## Maximum atomic spin moment, formation energy and volume per atom for crystals that contain oxygen

Calculations with PBE+U in VASP 6.6.1 gave the maximum atomic spin moment, formation energy and volume per atom shown here. The set covers 13 crystals that contain oxygen.

| crystal | structure | max. spin moment of an atom (μB) | formation energy (eV/atom) | volume per atom (Å³) |
|---|---|---|---|---|
| YFeSi2O7 | C2 | 4.36 | −3.096 | 11.96 |
| CsGdW2O8 | C2/c | 6.84 | −2.652 | 14.64 |
| SrLuMn4O7 | Cc | 4.54 | −2.516 | 13.70 |
| Eu2FeO3 | C2/c | 6.74 | −2.490 | 15.66 |
| MgMnCr4O8 | I-4m2 | 4.56 | −2.480 | 11.09 |
| Ba4Cr6WO16 | Fmm2 | 2.85 | −2.384 | 19.55 |
| NiCuSi2O6 | C2/c | 1.81 | −2.343 | 11.08 |
| Ca2NiOsO6 | P2_1/c | 1.75 | −2.270 | 11.69 |
| NaCr3Ni2O8 | Cm | 2.96 | −1.840 | 11.08 |
| V2Mn4O13 | Fmmm | 3.29 | −1.787 | 11.58 |
| BiFeO3 | R3c | 4.22 | −1.683 | 12.81 |
| Cs2CoSnO3 | Pnma | 2.58 | −1.525 | 26.58 |
| NiAu10Pb3O12 | C2 | 1.78 | −0.615 | 15.69 |

In most cases, where the maximum atomic spin moment is larger, the formation energy is lower. Not all pairs follow the trend. BiFeO3 has a larger maximum atomic spin moment than NiCuSi2O6 (4.22 μB vs. 1.81 μB). Its formation energy is higher, though: −1.683 eV/atom vs. −2.343 eV/atom. One more exception concerns Eu2FeO3 and YFeSi2O7. The maximum atomic spin moment is 6.74 μB for Eu2FeO3 and 4.36 μB for YFeSi2O7, so it is larger for Eu2FeO3. The formation energy is −2.490 eV/atom for Eu2FeO3 and −3.096 eV/atom for YFeSi2O7. So Eu2FeO3 has the higher formation energy here as well.